For 12 point defects in crystals that contain oxygen, we calculated the substitution energy, change in volume per atom and distance to the site's neighbours with PBEsol, using the unnamed code, and collect the results in the following table.

```
crystal	crystal structure	defect	substitution energy (eV)	change in volume (%)	mean distance to neighbours (Å)
SnO2	Pa-3	Ta-doped, cell of 24 atoms	-2.92	1.2	2.01
SrTiO3	cubic perovskite	C-doped, cell of 40 atoms	8.86	1.3	2.03
Ga2O3	C2/m	Rh-doped, cell of 30 atoms	3.11	0.6	2.03
Cu2O	Pn-3m	Cd-doped, cell of 24 atoms	0.39	3.2	2.25
PbTiO3	P4mm	C-doped, cell of 30 atoms	8.11	1.0	2.04
KNbO3	P4mm	Se-doped, cell of 40 atoms	5.30	4.2	2.41
ZnGa2O4	spinel	Ge-doped, cell of 28 atoms	2.29	3.0	2.09
BaRuO3	P6_3/mmc	In-doped, cell of 40 atoms	-0.46	2.5	2.14
AlPO4	I-4	Ge-doped, cell of 30 atoms	5.98	0.2	1.93
MgWO4	P2/c	Se-doped, cell of 24 atoms	5.22	11.4	2.30
Mg3ZnO4	Pm-3m	In-doped, cell of 32 atoms	4.94	4.3	2.21
HfTi2WO8	Pmm2	Bi-doped, cell of 24 atoms	5.22	4.9	2.25
```

The change in volume per atom is largest for Se-doped MgWO4 (11.4 %) and smallest for Ge-doped AlPO4 (0.2 %). Looking down the table, one sees that the change in volume per atom mostly follows the distance to the site's neighbours: crystals with a larger distance to the site's neighbours usually have a larger change in volume per atom. Se-doped KNbO3 is an exception to this trend: its distance to the site's neighbours is larger than that of Bi-doped HfTi2WO8 (2.41 Å against 2.25 Å), yet its change in volume per atom is smaller (4.2 % against 4.9 %). The defects are neutral, and their energies refer to atoms exchanged with the pure elements.